For 10 point defects in crystals that contain potassium, the table gives maximum gap near the Fermi level and distance to the site's neighbours. Everything in it was computed with PBE in VASP.

```
crystal    crystal structure                                                            defect  max. gap near the Fermi level (eV)  mean distance to neighbours (Å)
KTaO3                 P4/mmm  N-doped, −1% biaxial strain in the (001) plane, cell of 30 atoms                               1.289                            2.009
K2NbSbO6               Fm-3m                                        Sn-doped, cell of 40 atoms                               1.297                            2.069
KAuCl4                P2_1/c                                        Zn-doped, cell of 24 atoms                               2.445                            2.302
KNaLi2Se2               P4mm                                        Br-doped, cell of 24 atoms                               1.851                            2.730
KYS2                    R-3m                                                          12.5% As                               1.513                            2.900
KLuS2                   R-3m                                                          14.3% Sr                               2.211                            3.069
K6BrCl5                 P2/m                                        Cu-doped, cell of 24 atoms                               2.895                            3.106
KNaCl2                P4/mmm                                        Se-doped, cell of 32 atoms                               3.120                            3.137
KBr                     R-3m                   25% Ba, −2.4% biaxial strain in the (111) plane                               3.833                            3.368
K2S             antifluorite                                        Cl-doped, cell of 24 atoms                               1.968                            3.418
```

There is a general tendency for the distance to the site's neighbours to be larger where the maximum gap near the Fermi level is larger, with some exceptions. Cu-doped K6BrCl5 doesn't fit that tendency. Its maximum gap near the Fermi level is larger than that of Cl-doped K2S (2.895 eV against 1.968 eV), yet its distance to the site's neighbours is smaller (3.106 Å against 3.418 Å). The distance to the site's neighbours ranges from 2.009 Å for N-doped KTaO3 up to 3.418 Å for Cl-doped K2S.